Calculated effective hole mass, lattice parameter a and formation energy of crystals of space group Fm-3m that contain oxygen

This table holds calculated effective hole mass, lattice parameter a and formation energy for 9 crystals of space group Fm-3m that contain oxygen. I ran the calculations in VASP 6.6.1 at the r2SCAN level. No calculation was needed for the mean atomic mass, since the formula fixes it.

| crystal | mean atomic mass (u) | hole mass (mₑ) | a (Å) | formation energy (eV/atom) |
|---|---|---|---|---|
| Ba2RuBiO6 | 68.07 | 0.219 | 8.493 | -2.085 |
| WPb3O6 | 90.14 | 0.307 | 8.607 | -1.516 |
| TaAlSn2O6 | 54.13 | 0.390 | 7.808 | -2.305 |
| HfTiSn2O6 | 55.98 | 0.392 | 8.020 | -2.516 |
| Ba2BiAsO6 | 65.46 | 0.721 | 8.338 | -2.174 |
| LaLuAl2O6 | 46.38 | 0.796 | 7.447 | -3.558 |
| KScTi2O6 | 27.58 | 1.027 | 7.694 | -2.980 |
| Sr2HfPbO6 | 65.69 | 1.260 | 8.331 | -2.790 |
| NbVAg2O6 | 45.56 | 1.576 | 7.711 | -1.898 |

The lattice parameter a of WPb3O6, 8.607 Å, is the largest in the table, and that of LaLuAl2O6, 7.447 Å, is the smallest. Where the lattice parameter a is larger, the mean atomic mass tends to be higher too. The tendency does not hold for Ba2BiAsO6 and Sr2HfPbO6. The lattice parameter a of Ba2BiAsO6 is larger (8.338 Å against 8.331 Å), but its mean atomic mass (65.46 u) is lower than that of Sr2HfPbO6 (65.69 u).